Using PBE in FLEUR, we calculated the Fermi velocity and density of states near the Fermi level of 8 crystals that contain molybdenum, which the table below summarizes. Unlike the other columns, the mean atomic mass is derived from the formula rather than calculated.

| crystal | mean Fermi velocity (×10⁵ m/s) | DOS within 0.2 eV of the Fermi level (states/eV per atom) | mean atomic mass (u) |
|---|---|---|---|
| TiCoNiMo (F-43m) | 1.95 | 1.323 | 65.4 |
| PtMoSi (half-Heusler) | 2.37 | 1.300 | 106.4 |
| TaCoMo (P3m1) | 3.25 | 1.062 | 111.9 |
| VMoP2 (Imm2) | 3.58 | 0.543 | 52.2 |
| AlCo2Mo (P4/mmm) | 3.81 | 0.503 | 60.2 |
| Zn3Mo (Cu3Au type) | 4.69 | 0.259 | 73.0 |
| TiMoC2 (R-3m) | 5.14 | 0.342 | 42.0 |
| NbWMo2 (Heusler) | 6.98 | 0.468 | 117.2 |

Crystals with a higher Fermi velocity tend to have a lower density of states near the Fermi level. Compared with Zn3Mo, NbWMo2 has a higher Fermi velocity (6.98 ×10⁵ m/s against 4.69 ×10⁵ m/s) but a higher density of states near the Fermi level (0.468 states/eV per atom against 0.259 states/eV per atom), contrary to the trend. The 3 crystals that contain cobalt have a mean density of states near the Fermi level of 0.963 states/eV per atom, compared with 0.582 states/eV per atom for the others. The density of states near the Fermi level spans from 0.259 states/eV per atom for Zn3Mo to 1.323 states/eV per atom for TiCoNiMo.